Maximum atomic spin moment and degree of spin polarisation near the Fermi level for a set of crystals that contain ruthenium

All maximum atomic spin moment and degree of spin polarisation near the Fermi level values in the following table come from SCAN calculations in VASP 6.6.1. The table covers 12 crystals that contain ruthenium. I took crystal structures that had already been relaxed with PBE.

| crystal | structure | max. spin moment of an atom (μB) | degree of spin polarisation (%) |
|---|---|---|---|
| BaSrRu2O6 | Imm2 | 1.367 | 98.58 |
| BaRu2PbO6 | Imm2 | 1.352 | 98.53 |
| TaRuO4 | Cmmm | 0.858 | 72.84 |
| SrRuO3 | I4/mcm | 1.390 | 98.12 |
| La2RuBiO6 | R3 | 0.789 | 100.00 |
| NbRuO4 | Cmmm | 0.959 | 66.94 |
| Sr2RuSnO6 | P4/mmm | 1.413 | 93.63 |
| Fe2NiRu | P4/mmm | 3.183 | 39.14 |
| LaRuBi2O6 | R3 | 0.795 | 99.97 |
| ScRuBi2O6 | R3 | 0.776 | 99.98 |
| Fe2PtRu | P4/mmm | 3.364 | 54.77 |
| Co3Ni3Ru2 | P4mm | 2.021 | 32.38 |

As a rule, where the degree of spin polarisation near the Fermi level is higher, the maximum atomic spin moment is smaller. There are exceptions, such as BaSrRu2O6 and TaRuO4: BaSrRu2O6 has the higher degree of spin polarisation near the Fermi level (98.58 % against 72.84 %), yet its maximum atomic spin moment is larger (1.367 μB against 0.858 μB).

The highest degree of spin polarisation near the Fermi level in the table belongs to La2RuBiO6 (100.00 %), the lowest to Co3Ni3Ru2 (32.38 %). The 9 crystals that contain oxygen have a mean degree of spin polarisation near the Fermi level of 92.07 %. For the others the mean is 42.10 %.